Each of the 7 arsenic-doped crystals below was calculated with r2SCAN in GPAW, and the table gives the resulting maximum atomic spin moment, maximum gap near the Fermi level and substitution energy.

| crystal | crystal structure | defect | max. spin moment of an atom (μB) | max. gap near the Fermi level (eV) | substitution energy (eV) |
|---|---|---|---|---|---|
| Sn2SeO3 | R-3m | As-doped, cell of 24 atoms | 0.266 | 0.9 | 2.27 |
| SiGe3O8 | Cmmm | As-doped, cell of 24 atoms | 0.278 | 0.9 | 8.46 |
| CsAgC2 | P4_2/mmc | As-doped, cell of 32 atoms | 0.185 | 1.8 | 1.65 |
| SrCaO2 | R-3m | As-doped, cell of 28 atoms | 0.287 | 1.9 | 7.04 |
| CaSe | rock salt | As-doped, cell of 32 atoms | 0.226 | 2.1 | 3.28 |
| SrSe | rock salt | As-doped, cell of 32 atoms | 0.246 | 2.2 | 3.29 |
| Li2Se | antifluorite | As-doped, cell of 48 atoms | 0.231 | 2.9 | 3.31 |

On the whole, the maximum atomic spin moment rises with the substitution energy: where the substitution energy is higher, the maximum atomic spin moment tends to be larger too. As-doped Li2Se and As-doped Sn2SeO3 go the other way. Although the substitution energy of As-doped Li2Se is higher (3.31 eV versus 2.27 eV), its maximum atomic spin moment of 0.231 μB is smaller than the 0.266 μB found for As-doped Sn2SeO3. Split by whether they contain oxygen, the crystals give mean substitution energies of 5.92 eV (the 3 that do) and 2.88 eV (the rest).